## Volume per atom and Fermi velocity for a set of crystals of two elements

For 11 crystals of two elements, the volume per atom and Fermi velocity given here were calculated with optB88-vdW, using CP2K.

\begin{tabular}{lrrr}
\hline
crystal & structure & volume per atom (Å³) & mean Fermi velocity (×10⁵ m/s) \\
\hline
NbTe2 & R3m & 28.6 & 2.4 \\
MgAu & CsCl type & 18.0 & 13.4 \\
ZrGa3 & I4/mmm & 17.9 & 7.3 \\
YPt3 & Cu3Au type & 17.6 & 4.0 \\
Pt2Si & I4/mmm & 15.9 & 10.4 \\
NbS & NiAs type & 15.8 & 5.0 \\
ZrIr3 & Cu3Au type & 15.7 & 5.0 \\
Pt2Rh & I4/mmm & 15.3 & 3.5 \\
NbC & P6\_3/mmc & 13.4 & 5.9 \\
ZrC & rock salt & 13.0 & 5.6 \\
MoC & NiAs type & 10.4 & 4.2 \\
\hline
\end{tabular}

In this table, the Fermi velocity and the volume per atom show no clear relation to each other. Among these crystals, MgAu has the highest Fermi velocity, at 13.4 ×10⁵ m/s, and NbTe2 the lowest, at 2.4 ×10⁵ m/s.